For 10 point defects in crystals that contain hafnium, the table reports gap between filled and empty levels, change in volume per atom and maximum atomic spin moment as obtained from calculations with LDA. These calculations were carried out in VASP.

| crystal | crystal structure | defect | gap between filled and empty levels (eV) | change in volume (%) | max. spin moment of an atom (μB) |
|---|---|---|---|---|---|
| HfTiMn2O6 | R3 | Bi-doped, cell of 40 atoms | 0.00 | 0.9 | 4.013 |
| Ba3ZrHf2O9 | P4/mmm | V-doped, cell of 30 atoms | 0.00 | -2.7 | 0.864 |
| ThHf2O6 | P-31m | 16.7% N | 0.25 | 1.6 | 0.476 |
| HfTi3O8 | P2/m | 12.5% N | 0.00 | 1.6 | 0.461 |
| ZrHfTi2O8 | Pm | 6.25% N | 0.37 | 1.1 | 0.460 |
| Zr3HfO8 | Pmm2 | N-doped, cell of 24 atoms | 0.05 | 0.6 | 0.416 |
| ZrHfO4 | P-4m2 | 6.25% N | 0.00 | 0.6 | 0.403 |
| HfTiO4 | P-42_1m | Nb-doped, cell of 24 atoms | 0.00 | 1.8 | 0.232 |
| Hf2SiSnO8 | I-4m2 | Bi-doped, cell of 48 atoms | 0.24 | 1.3 | 0.160 |
| CaHf2O5 | Cmcm | H-doped, cell of 32 atoms | 0.13 | 0.3 | 0.136 |

The gap between filled and empty levels varies without a clear dependence on the maximum atomic spin moment. The maximum atomic spin moment is almost identical for HfTi3O8 with 12.5% N (0.461 μB) and ZrHfTi2O8 with 6.25% N (0.460 μB). The gap between filled and empty levels, by contrast, is 0.00 eV for HfTi3O8 with 12.5% N and 0.37 eV for ZrHfTi2O8 with 6.25% N.